## Computed band gaps for crystals of space group Fm-3m

The table below lists the band gaps of 6 crystals of space group Fm-3m, calculated at the B3LYP level with Quantum ESPRESSO 7.5. Structural relaxation preceded these calculations and was done with r2SCAN. Unlike the other columns, the mean atomic mass was obtained from the formula rather than from the calculations. Some of these crystals exist only on paper, and calculations of this kind cannot show whether all of them can be made.

| crystal | band gap (eV) | mean atomic mass (u) |
|---|---|---|
| Cs3ScCl6 | 5.98 | 65.6 |
| Rb3ScCl6 | 5.97 | 51.4 |
| K3ScCl6 | 5.92 | 37.5 |
| SrCaTi2O6 | 3.70 | 31.9 |
| KLaTi2O6 | 3.62 | 37.0 |
| KScTi2O6 | 2.84 | 27.6 |

Across the table, the mean atomic mass generally follows the band gap: where the band gap is larger, the mean atomic mass is usually higher too. For SrCaTi2O6 and KLaTi2O6 the tendency does not hold. With 3.70 eV, the band gap of SrCaTi2O6 is larger than the 3.62 eV of KLaTi2O6, yet its mean atomic mass, 31.9 u, is lower than 37.0 u. Of all entries, Cs3ScCl6 shows the largest band gap, 5.98 eV, and KScTi2O6 the smallest, 2.84 eV.